The table lists shear modulus and elastic constant C33 for 13 crystals that contain molybdenum, calculated with r2SCAN in the unnamed code.

| crystal | structure | shear modulus (GPa) | C33 (GPa) |
|---|---|---|---|
| TiMoN2 | P-6m2 | 226.2 | 750.6 |
| HfMo3N4 | P-6m2 | 145.6 | 541.8 |
| TiCo6Mo | P-6m2 | 139.6 | 521.2 |
| W5Mo4 | P-3m1 | 146.0 | 482.2 |
| Mo2AsP | P-6m2 | 130.1 | 457.5 |
| HfMoN2 | P-6m2 | 137.4 | 451.9 |
| TiNbMoC2 | R3m | 139.9 | 449.1 |
| ZrNbMoC2 | R3m | 129.9 | 428.7 |
| Mo2N | P-31m | 126.3 | 405.0 |
| Al5CuWMo | P4/mmm | 115.0 | 329.3 |
| Li5MoAs2N | P4/mmm | 52.2 | 288.4 |
| Al5RhMo2 | P4/mmm | 71.8 | 254.2 |
| Ti3Cu2Mo | P4/mmm | 41.6 | 169.0 |

The highest elastic constant C33 in the table belongs to TiMoN2 (750.6 GPa), the lowest to Ti3Cu2Mo (169.0 GPa). Crystals with a higher shear modulus tend to have a higher elastic constant C33 as well, though not in every case. The tendency does not hold for TiNbMoC2 and Mo2AsP. Although the shear modulus of TiNbMoC2 is higher (139.9 GPa compared with 130.1 GPa), its elastic constant C33 of 449.1 GPa is lower than the 457.5 GPa of Mo2AsP.